### A table of mean nearest-neighbour distance, surface energy and work function for films that contain silicon

Here are 9 films that contain silicon, each with its mean nearest-neighbour distance, surface energy and work function as calculated with PBEsol in VASP.

| crystal | crystal structure | film | mean nearest-neighbour distance (Å) | surface energy (J/m²) | work function (eV) |
|---|---|---|---|---|---|
| TiSi2(100) | Fddd | 3.6 Å | 2.4486 | 2.20 | 3.95 |
| TiTaSi4(110) | F222 | 6.2 Å | 2.4411 | 2.75 | 4.28 |
| PdPtSiGe(010) | Pmc2_1 | 12.2 Å | 2.4376 | 1.74 | 4.36 |
| WMoSi3Ge(110) | P4mm | 9.1 Å | 2.5284 | 2.32 | 4.38 |
| Pt2Si3(0001) | P6_3/mmc | 12.0 Å | 2.4256 | 1.32 | 4.39 |
| Ru2SiC(100) | P2_1 | 4.4 Å | 2.0481 | 1.99 | 4.54 |
| Ni2Si(111) | antifluorite | 12.1 Å | 2.2472 | 1.59 | 4.61 |
| NiPtSiGe(110) | P4mm | 7.0 Å | 2.4173 | 0.92 | 4.84 |
| Ni3Si(111) | Cu3Au type | 10.0 Å | 2.4275 | 2.26 | 5.08 |

The highest surface energy belongs to TiTaSi4(110) (2.75 J/m²), the lowest surface energy to NiPtSiGe(110) (0.92 J/m²). As a rule, a larger mean nearest-neighbour distance comes with a higher surface energy here, with some exceptions. Pt2Si3(0001) and Ru2SiC(100) are an exception. Pt2Si3(0001) has a larger mean nearest-neighbour distance than Ru2SiC(100) (2.4256 Å and 2.0481 Å), but a lower surface energy (1.32 J/m² and 1.99 J/m²). Pt2Si3(0001) and Ni3Si(111) are almost level in mean nearest-neighbour distance, at 2.4256 Å and 2.4275 Å. In surface energy they are well apart, at 1.32 J/m² and 2.26 J/m².